Summary of defect formation energy, density of states near the Fermi level and maximum shift of a host atom for point defects in crystals that contain aluminium

We calculated the defect formation energy, density of states near the Fermi level and maximum shift of a host atom of 11 point defects in crystals that contain aluminium with r2SCAN, using the unnamed code, and the results are given below.

\begin{tabular}{lrrrrr}
\hline
crystal & crystal structure & defect & defect formation energy (eV) & DOS within 0.4 eV of the Fermi level (states/eV per atom) & max. shift of a host atom (Å) \\
\hline
Ti4Al2WC3 & R3m & W-on-Ti antisite (site 3 of 4), cell of 40 atoms & 1.0 & 0.37 & 0.04 \\
Nb2AlC & P6\_3/mmc & Nb vacancy, cell of 31 atoms & 4.1 & 0.37 & 0.08 \\
LiAlSi & P4/nmm & Si-on-Al antisite, cell of 24 atoms & 0.8 & 0.14 & 0.09 \\
Al2NiPt & I4/mmm & Pt-on-Ni antisite, cell of 32 atoms & -0.5 & 0.38 & 0.12 \\
ThAl8Pd4 & I4/mmm & Al vacancy (10-fold site), cell of 25 atoms & 1.7 & 0.34 & 0.13 \\
ScAl & R-3m & Sc-on-Al antisite, +4.5\% biaxial strain in the (111) plane, cell of 32 atoms & -0.3 & 0.63 & 0.13 \\
ThAl8Fe4 & I4/mmm & Al vacancy (14-fold site), cell of 25 atoms & 2.3 & 0.56 & 0.14 \\
AlSi2O6 & C222 & Al-on-Si antisite, cell of 36 atoms & 2.9 & 0.65 & 0.38 \\
HfAl2 & P6\_3/mmc & B interstitial, cell of 37 atoms & 2.4 & 0.33 & 0.56 \\
Al2Ga4PN5 & P3m1 & Al vacancy (next to 1 N), cell of 35 atoms & 0.6 & 0.05 & 0.66 \\
Ti3AlN4 & P3m1 & Al vacancy, cell of 31 atoms & 2.4 & 0.38 & 0.88 \\
\hline
\end{tabular}

The Nb vacancy in Nb2AlC had the highest defect formation energy, 4.1 eV, and the Pt-on-Ni antisite in Al2NiPt the lowest, -0.5 eV. The defect formation energy and the maximum shift of a host atom did not appear to be related in any clear way here.

The defects were neutral, and their energies were for atoms exchanged with the pure elements.